### Shear modulus and maximum zone-centre phonon frequency without LO shift for a set of crystals that contain lanthanum

The following table gathers calculated shear modulus and maximum zone-centre phonon frequency without LO shift for 10 crystals that contain lanthanum. The calculations were performed in VASP 6.6.1 at the PBEsol level.

| crystal | shear modulus (GPa) | max. phonon at Γ, no LO shift (cm⁻¹) |
|---|---|---|
| LaHg3 (Cu3Au type) | 16.75 | 101 |
| LaTl3 (Cu3Au type) | 24.52 | 114 |
| LaCu (Pnma) | 14.64 | 162 |
| La2CdS4 (spinel) | 17.85 | 300 |
| LaN (P6_3/mmc) | 21.04 | 316 |
| LaMg2Al3 (P6/mmm) | 40.30 | 362 |
| LaMgNO (P4/mmm) | 71.18 | 483 |
| LaScO3 (P2/m) | 50.53 | 596 |
| LaScO3 (cubic perovskite) | 96.36 | 658 |
| LaH2F (P6/mmm) | 22.48 | 1122 |

On the whole, crystals with a higher shear modulus also have a higher maximum zone-centre phonon frequency without LO shift, though the tendency is not without exceptions. The tendency does not hold for LaMgNO and LaH2F. Although the shear modulus of LaMgNO is higher (71.18 GPa as against 22.48 GPa), its maximum zone-centre phonon frequency without LO shift of 483 cm⁻¹ is lower than the 1122 cm⁻¹ of LaH2F. A similar departure is seen for LaTl3 relative to La2CdS4: with a shear modulus of 24.52 GPa against 17.85 GPa, LaTl3 has the higher value, and yet its maximum zone-centre phonon frequency without LO shift is lower, 114 cm⁻¹ compared with 300 cm⁻¹ for La2CdS4. Those crystals that contain oxygen, 3 in number, average 72.69 GPa in shear modulus, whereas the rest average 22.51 GPa. The shear modulus is highest for LaScO3 (cubic perovskite), with 96.36 GPa, and lowest for LaCu, with 14.64 GPa.